This table holds work function, density of states near the Fermi level, mean nearest-neighbour distance and surface energy for 6 films with (10-10) faces, all calculated in VASP 6.6.1 at the PBEsol level.

\begin{tabular}{lrrrrrr}
\hline
crystal & crystal structure & film & work function (eV) & DOS within 0.2 eV of the Fermi level (states/eV per atom) & mean nearest-neighbour distance (Å) & surface energy (J/m²) \\
\hline
Nb2CN(10-10) & R-3m & 5.4 Å & 4.27 & 0.462 & 2.0219 & 2.9 \\
PdTe2(10-10) & CdI2 type & 14.0 Å & 4.81 & 0.390 & 2.6483 & 0.6 \\
PtRh(10-10) & R-3m & 3.9 Å & 5.37 & 1.930 & 2.6239 & 2.4 \\
ZrRu2(10-10) & P6\_3/mmc & 4.4 Å & 3.86 & 1.440 & 2.5840 & 2.7 \\
PdBi(10-10) & NiAs type & 11.1 Å & 4.26 & 0.627 & 2.7885 & 0.8 \\
CoCu(10-10) & P-3m1 & 6.4 Å & 4.83 & 0.808 & 2.4104 & 2.2 \\
\hline
\end{tabular}

A higher surface energy generally goes with a smaller mean nearest-neighbour distance, though not in every case. Compare PtRh(10-10) and CoCu(10-10): surface energy is 2.4 J/m² and 2.2 J/m², mean nearest-neighbour distance is 2.6239 Å and 2.4104 Å. So PtRh(10-10) has the higher surface energy but the larger mean nearest-neighbour distance. Surface energy is highest for Nb2CN(10-10), at 2.9 J/m², and lowest for PdTe2(10-10), at 0.6 J/m².